How crystals of space group C2/m compare: volume per atom and density

Below are calculated volume per atom and density for 10 crystals of space group C2/m. The calculations used PET-OMAD-S and ran in UPET 0.3.1. Unlike the other values, the mean atomic mass is fixed by the formula alone.

| crystal | mean atomic mass (u) | volume per atom (Å³) | density (g/cm³) |
|---|---|---|---|
| SnPb3Te2Se2 | 144.18 | 30.28 | 7.91 |
| ZrPtSn2S8 | 65.02 | 22.11 | 4.88 |
| Sc3In2N5 | 43.45 | 11.71 | 6.16 |
| TiMo3C4 | 47.97 | 10.07 | 7.91 |
| Li6H5F | 5.47 | 7.91 | 1.15 |
| TaV4 | 76.94 | 13.94 | 9.16 |
| NiCu4 | 62.58 | 11.07 | 9.38 |
| Y2O3 | 45.16 | 13.47 | 5.57 |
| Li4NiPdAs4 | 49.26 | 17.09 | 4.79 |
| GaIn2Cu3O6 | 48.83 | 12.68 | 6.40 |

SnPb3Te2Se2 has the largest volume per atom in the table, at 30.28 Å³. Li6H5F has the smallest, at 7.91 Å³. In most cases, the crystal with the higher mean atomic mass also has the larger volume per atom. Not every crystal fits. NiCu4 has a higher mean atomic mass than Y2O3, 62.58 u against 45.16 u. Yet its volume per atom is smaller, 11.07 Å³ against 13.47 Å³. A further case involves TiMo3C4 and Sc3In2N5. With a mean atomic mass of 47.97 u, TiMo3C4 is ahead of Sc3In2N5, which has 43.45 u. But the volume per atom of TiMo3C4 comes to 10.07 Å³, and that of Sc3In2N5 to 11.71 Å³. So the volume per atom of TiMo3C4 is smaller.